The table below lists the volume per atom and formation energy of 12 crystals that contain calcium, calculated with PET-OMat-S+D3(BJ) in UPET 0.3.1. No calculation is involved in the mean atomic mass, which is obtained from the formula of each crystal.

| crystal | structure | mean atomic mass (u) | volume per atom (Å³) | formation energy (eV/atom) |
|---|---|---|---|---|
| CaReH9 | P6_3/mmc | 21.40 | 8.0 | -0.2765 |
| K5SrCaP3 | I-4m2 | 41.61 | 31.4 | -0.5420 |
| CaBe2As2 | P-3m1 | 41.59 | 17.1 | -0.6146 |
| CaMg2BiAs | P3m1 | 74.52 | 25.8 | -0.6950 |
| Ca4Cd4As3PCl4 | P-6m2 | 62.97 | 27.8 | -1.1280 |
| CaPb3I8 | P-3m1 | 139.74 | 41.2 | -1.1972 |
| Ca2AsI | P3m1 | 70.49 | 33.3 | -1.4799 |
| CaMg2Se3 | P-3m1 | 54.27 | 21.7 | -1.5463 |
| Cs2CaZnBr6 | Fm-3m | 85.07 | 33.0 | -1.8588 |
| Ca3AsCl3 | Pm-3m | 43.07 | 26.5 | -2.2098 |
| CaMg2Cl6 | C2/m | 33.49 | 23.9 | -2.3152 |
| CaBr2 | Pnnm | 66.63 | 32.0 | -2.3298 |

A higher mean atomic mass tends to go with a larger volume per atom, although the relation is not strict. Compared with K5SrCaP3, CaMg2BiAs has a higher mean atomic mass (74.52 u versus 41.61 u) but a smaller volume per atom (25.8 Å³ versus 31.4 Å³), contrary to the general pattern. Values of the volume per atom extend from 41.2 Å³ in the case of CaPb3I8 to 8.0 Å³ in the case of CaReH9. A similar mean atomic mass, 41.61 u for K5SrCaP3 and 41.59 u for CaBe2As2, does not imply a similar volume per atom here, since the values are 31.4 Å³ and 17.1 Å³.